## Table of maximum shift of a host atom and maximum gap near the Fermi level, point defects in crystals that contain iodine

For 8 point defects in crystals that contain iodine, maximum shift of a host atom and maximum gap near the Fermi level were computed. The method was PBE+D3(BJ), and the program was Quantum ESPRESSO. The table shows the results.

```
crystal    crystal structure                                             defect  max. shift of a host atom (Å)  max. gap near the Fermi level (eV)
ZnI2O6                    P3          I vacancy (site 2 of 2), cell of 26 atoms                          0.771                                1.57
CdHg3I8                P-42m         I vacancy (next to 2 Hg), cell of 23 atoms                          0.544                                1.10
BiI                     C2/m          I vacancy (site 1 of 2), cell of 23 atoms                          0.484                                0.56
Pb2I3Cl                 P3m1                   H interstitial, cell of 37 atoms                          0.258                                1.77
Pb2I3Br                 P3m1                       Br vacancy, cell of 23 atoms                          0.251                                1.56
CdPbI4                  P3m1                Cd-on-Pb antisite, cell of 24 atoms                          0.186                                1.94
PbI2                  P6_3mc         Pb vacancy (site 1 of 2), cell of 35 atoms                          0.151                                2.11
SnPbI2Br2                R3m  Br-on-I antisite (next to 3 Sn), cell of 24 atoms                          0.056                                2.06
```

The I vacancy in ZnI2O6 has the largest maximum shift of a host atom in the table, 0.771 Å. The smallest maximum shift of a host atom belongs to the Br-on-I antisite in SnPbI2Br2, with 0.056 Å. Crystals with a larger maximum shift of a host atom mostly have a smaller maximum gap near the Fermi level. The I vacancy in ZnI2O6 does not follow this. Its maximum shift of a host atom is larger than that of the I vacancy in BiI, 0.771 Å against 0.484 Å. Yet its maximum gap near the Fermi level is larger: 1.57 eV against 0.56 eV. 5 crystals contain lead. Their mean maximum shift of a host atom is 0.180 Å. For the others it is 0.600 Å.